Shear modulus, formation energy, density and Debye temperature for crystals that contain silver

The following table gives shear modulus, formation energy, density and Debye temperature for 11 crystals that contain silver. These are calculated values, obtained with UPET 0.3.1 at the PET-MAD-S 1.6 level.

```
crystal                shear modulus (GPa)  formation energy (eV/atom)  density (g/cm³)  elastic Debye temperature (K)
InAgAu (half-Heusler)                 2.53                       -0.08           10.415                           59.6
AgSbS3 (C2/m)                         7.53                       -0.09            4.208                          150.4
TlAgGeF6 (F-43m)                     10.43                       -2.25            5.466                          181.7
Ag3AsSe4 (Pmn2_1)                    11.37                       -0.12            5.891                          159.0
Al2CuAgTe4 (P1)                      17.19                       -0.39            5.225                          196.8
MgCd2Ag3 (P-3m1)                     18.54                       -0.12            8.587                          186.9
BeAg2SnSe4 (I-42m)                   19.33                       -0.43            5.590                          214.0
Mg2AlAgS4 (Aem2)                     19.63                       -1.28            2.935                          309.0
AlCuAg (P3m1)                        34.64                        0.01            7.405                          294.6
AlCuAg2 (Pmm2)                       36.75                       -0.02            8.417                          282.8
ZnAgPt2 (Pmmm)                       41.15                       -0.30           15.233                          222.2
```

Crystals whose Debye temperature is higher mostly show a higher shear modulus as well. Compare Mg2AlAgS4 with ZnAgPt2: Debye temperature 309.0 K against 222.2 K, shear modulus 19.63 GPa against 41.15 GPa. Here the higher Debye temperature comes with a lower shear modulus, contrary to the tendency. Of the crystals listed, Mg2AlAgS4 has the highest Debye temperature (309.0 K) and InAgAu the lowest (59.6 K).